Single layers and their mean nearest-neighbour distance, band gap and in-plane Young's modulus

The table lists the mean nearest-neighbour distance, band gap and in-plane Young's modulus of 11 single layers. All values were calculated with PBEsol in the unnamed plane-wave code.

| crystal | mean nearest-neighbour distance (Å) | band gap (eV) | in-plane Young's modulus (N/m) |
|---|---|---|---|
| PbI2 | 3.214 | 2.4 | 14 |
| PbBr2 | 3.026 | 2.7 | 14 |
| PbCl2 | 2.894 | 2.9 | 16 |
| Pb2BrN | 2.445 | 1.0 | 41 |
| NbMoTe4 | 2.726 | 0.0 | 44 |
| ZrNbSnSe6 | 2.620 | 0.0 | 49 |
| PbSnS2 | 2.596 | 1.3 | 53 |
| ZrTiP2Cl2 | 2.463 | 1.5 | 60 |
| Ga2TeSe | 2.496 | 1.2 | 64 |
| FeClO | 2.035 | 0.0 | 83 |
| CrClO | 2.079 | 0.6 | 133 |

Crystals with a higher in-plane Young's modulus mostly have a smaller mean nearest-neighbour distance. PbSnS2 is an exception. Its in-plane Young's modulus is higher than that of Pb2BrN (53 N/m against 41 N/m). But its mean nearest-neighbour distance is larger: 2.596 Å against 2.445 Å. Split the table into the 5 crystals that contain lead and the rest. The mean in-plane Young's modulus is 28 N/m for the first group and 72 N/m for the second.